# Crystals of space group P1: calculated mean nearest-neighbour distance and shear modulus

Each of the 9 crystals of space group P1 in the table was calculated with PET-OMat-S in UPET, and the columns give the resulting mean nearest-neighbour distance and shear modulus.

| crystal | mean nearest-neighbour distance (Å) | shear modulus (GPa) |
|---|---|---|
| SiPb11 | 3.2744 | 8.21 |
| CrWMo2O12 | 1.7551 | 36.84 |
| Si6GeSn2C3 | 1.9496 | 44.55 |
| AuPtGe5Sn3 | 2.6937 | 20.53 |
| Co2Ni2SiGe3 | 2.3267 | 63.94 |
| Pd3Pt5Se8 | 2.4595 | 29.39 |
| HfTiV2O8 | 1.9119 | 96.26 |
| AlGaIn2Sb4 | 2.7394 | 21.74 |
| ScAl6Ga3In2P12 | 2.3992 | 36.34 |

Most crystals with a larger mean nearest-neighbour distance show a lower shear modulus, although the pattern is not strict. Against this tendency, Co2Ni2SiGe3 combines a larger mean nearest-neighbour distance than CrWMo2O12 (2.3267 Å against 1.7551 Å) with a shear modulus that is higher (63.94 GPa against 36.84 GPa). The shear modulus ranges from 8.21 GPa for SiPb11 to 96.26 GPa for HfTiV2O8.